**The mean nearest-neighbour distance, bulk modulus, shear modulus and band gap of crystals of space group Pm from calculation**

Using the unnamed code, I obtained the mean nearest-neighbour distance, bulk modulus, shear modulus and band gap of 6 crystals of space group Pm at the r2SCAN level. These calculated values are listed in the table.

| crystal | mean nearest-neighbour distance (Å) | bulk modulus (GPa) | shear modulus (GPa) | band gap (eV) |
|---|---|---|---|---|
| Ni3PtSi4 | 2.300 | 183.2 | 90.48 | 0.00 |
| Cr2Pd3Pt5 | 2.742 | 207.7 | 63.48 | 0.00 |
| In4As3P | 2.603 | 60.1 | 29.76 | 0.33 |
| Al2In2SbAs3 | 2.526 | 61.1 | 33.40 | 0.84 |
| YMgGaSnN4 | 2.045 | 133.5 | 48.59 | 1.20 |
| AlGaIn2O6 | 1.950 | 202.0 | 87.82 | 2.46 |

Splitting the table, the 3 crystals that contain indium average 1.21 eV in band gap, while the others average 0.40 eV. I observe a general tendency for the mean nearest-neighbour distance to be smaller in crystals whose band gap is larger, with some exceptions. This does not hold for In4As3P and Ni3PtSi4. Although In4As3P has the larger band gap (0.33 eV against 0.00 eV), its mean nearest-neighbour distance (2.603 Å) is larger than that of Ni3PtSi4 (2.300 Å). Whether all of these crystals can be prepared is not addressed by calculations of this type, and several of them have so far been proposed only on paper.